Crystals of space group C2 and their densities

We report the densities of 11 crystals of space group C2. The values were obtained from MACE-MPA-0 calculations in MACE. The mean atomic mass in the table is not a result of the calculations. It follows directly from the chemical formula.

```json
[
  {"crystal": "MgV2ZnF10", "density (g/cm³)": 3.453, "mean atomic mass (u)": 27.25},
  {"crystal": "CoNi3B2", "density (g/cm³)": 8.095, "mean atomic mass (u)": 42.77},
  {"crystal": "AgAuSb3", "density (g/cm³)": 8.701, "mean atomic mass (u)": 134.02},
  {"crystal": "In2Ag2TeSe3", "density (g/cm³)": 5.500, "mean atomic mass (u)": 101.24},
  {"crystal": "Li2Al2SeS3", "density (g/cm³)": 2.404, "mean atomic mass (u)": 30.37},
  {"crystal": "Al6SbAs2P3", "density (g/cm³)": 3.198, "mean atomic mass (u)": 43.87},
  {"crystal": "Li2PdO2", "density (g/cm³)": 4.607, "mean atomic mass (u)": 30.46},
  {"crystal": "WSnO5", "density (g/cm³)": 7.304, "mean atomic mass (u)": 54.65},
  {"crystal": "LiNbP3HO10", "density (g/cm³)": 2.181, "mean atomic mass (u)": 22.11},
  {"crystal": "Li4Hf2WMoO12", "density (g/cm³)": 5.553, "mean atomic mass (u)": 42.83},
  {"crystal": "LiSbTe2", "density (g/cm³)": 5.519, "mean atomic mass (u)": 95.97}
]
```

Crystals with a higher mean atomic mass tend to have a higher density as well. The tendency does not hold for In2Ag2TeSe3 and CoNi3B2. Although In2Ag2TeSe3 has a higher mean atomic mass, 101.24 u compared with 42.77 u, its density of 5.500 g/cm³ is lower than the 8.095 g/cm³ of CoNi3B2. The comparison of In2Ag2TeSe3 and CoNi3B2 shows that atomic mass alone does not set the density. In2Ag2TeSe3 has the heavier atoms but also the larger volume per atom, at 30.567 Å³ against 8.774 Å³. Since density is mean atomic mass over volume per atom, the difference in volume decides the outcome. A further exception is found for Al6SbAs2P3 relative to Li2PdO2. Its mean atomic mass of 43.87 u is higher than the value of 30.46 u for Li2PdO2. Its density, however, is lower, at 3.198 g/cm³ compared with 4.607 g/cm³. The atoms of Al6SbAs2P3 are heavier, yet Al6SbAs2P3 is the less dense of the two. They take up more room, with a volume per atom of 22.779 Å³ against 10.980 Å³ for Li2PdO2. Since density is the mean atomic mass divided by the volume per atom, this accounts for the difference. The highest density in the table belongs to AgAuSb3, at 8.701 g/cm³, and the lowest density to LiNbP3HO10, at 2.181 g/cm³.